This table collects calculated values for 6 films that contain germanium. The properties shown are band gap and electron affinity, and every value comes from PBE calculations in Quantum ESPRESSO 7.5.

| crystal | crystal structure | film | band gap (eV) | electron affinity (eV) |
|---|---|---|---|---|
| SiGe5(100) | I-4m2 | 4.0 Å, H-capped | 1.8 | 3.16 |
| SiGe2(100) | I-4m2 | 6.0 Å, H-capped | 1.5 | 3.23 |
| Si2Ge3Sn(100) | Pmn2_1 | 6.2 Å, H-capped | 1.4 | 3.34 |
| Si3Ge(010) | Imm2 | 6.4 Å, H-capped | 0.9 | 3.79 |
| Si7Ge(010) | Cmm2 | 9.5 Å, H-capped | 0.7 | 3.85 |
| GeO2(001) | rutile | 8.7 Å | 0.5 | 6.60 |

If we sort the crystals by electron affinity, we get exactly the reverse of the order by band gap. There is no exception in this table. The band gap spans a range from 0.5 eV for GeO2(001) up to 1.8 eV for SiGe5(100). These are the smallest and largest values in the table.